Calculated band gaps for crystals that contain aluminium

Here we look at 6 crystals that contain aluminium. The table shows their band gaps. We calculated these values with PBEsol+SOC, using FLEUR. Before these calculations, the structures were relaxed. The method used for that step was PBE. One column is different from the others. The mean atomic mass comes from the formula, not from the calculations.

```
crystal     structure  mean atomic mass (u)  band gap (eV)
Zr3Al      Cu3Au type                 75.16          0.000
Al2NiRu        P4/mmm                 53.43          0.000
Al2Ga       CdI2 type                 41.23          0.000
Sc2AlInN4        Cmmm                 35.97          0.869
Al3InN4          Cmmm                 31.47          2.824
AlN         rock salt                 20.49          4.365
```

Take the 3 crystals that contain nitrogen. Their band gap averages 2.686 eV. The other crystals average 0.000 eV. The band gap and the mean atomic mass tend to move in opposite directions. Where the band gap is larger, the mean atomic mass is usually lower. A few crystals may not follow this.